# Crystals with the spinel structure: mean nearest-neighbour distance, maximum zone-centre phonon frequency without LO shift and minimum optical phonon frequency

This table collects mean nearest-neighbour distance, maximum zone-centre phonon frequency without LO shift and minimum optical phonon frequency for 17 crystals with the spinel structure, each calculated with MACE-MPA-0 in MACE 0.3.16.

| crystal | mean nearest-neighbour distance (Å) | max. phonon at Γ, no LO shift (cm⁻¹) | min. optical phonon at Γ (cm⁻¹) |
|---|---|---|---|
| Ga2CdO4 | 2.0547 | 669.9 | 122.05 |
| MgNi2O4 | 1.9814 | 558.3 | -113.90 |
| CaLu2S4 | 2.6897 | 324.6 | 47.22 |
| TiCu2O4 | 1.9250 | 661.0 | 53.40 |
| LiTi2Te4 | 2.6979 | 362.5 | 25.97 |
| CdAl2O4 | 1.9816 | 744.4 | 135.41 |
| Y2CdSe4 | 2.7661 | 204.7 | 50.23 |
| AlPt2O4 | 1.9501 | 670.4 | -311.99 |
| FeCo2S4 | 2.1600 | 369.7 | 120.91 |
| CrIn2O4 | 2.1433 | 508.6 | 71.55 |
| CdNi2O4 | 2.0175 | 582.9 | -144.20 |
| LiTi2Se4 | 2.5095 | 345.8 | -36.31 |
| ZnCr2O4 | 2.0075 | 609.8 | 155.77 |
| Cu2SnO4 | 2.0411 | 534.5 | 56.30 |
| FeNi2Te4 | 2.4858 | 246.2 | 70.96 |
| CaMn2Se4 | 2.6406 | 242.4 | 52.27 |
| Ti2CoO4 | 2.0036 | 489.0 | 125.04 |

At the top of the range in mean nearest-neighbour distance stands Y2CdSe4 with 2.7661 Å. At the bottom stands TiCu2O4 with 1.9250 Å. As a rule, the entries with a larger mean nearest-neighbour distance are those with a lower maximum zone-centre phonon frequency without LO shift. Ga2CdO4 and MgNi2O4 go against this: Ga2CdO4 has the larger mean nearest-neighbour distance of the two (2.0547 Å against 1.9814 Å), yet its maximum zone-centre phonon frequency without LO shift is higher, 669.9 cm⁻¹ against 558.3 cm⁻¹. Close in mean nearest-neighbour distance, at 1.9816 Å and 2.0036 Å, the crystals CdAl2O4 and Ti2CoO4 are far apart in maximum zone-centre phonon frequency without LO shift, at 744.4 cm⁻¹ and 489.0 cm⁻¹. Phonon frequencies are listed below, with imaginary frequencies shown as negative values. A structure with any of these is not stable in the form given.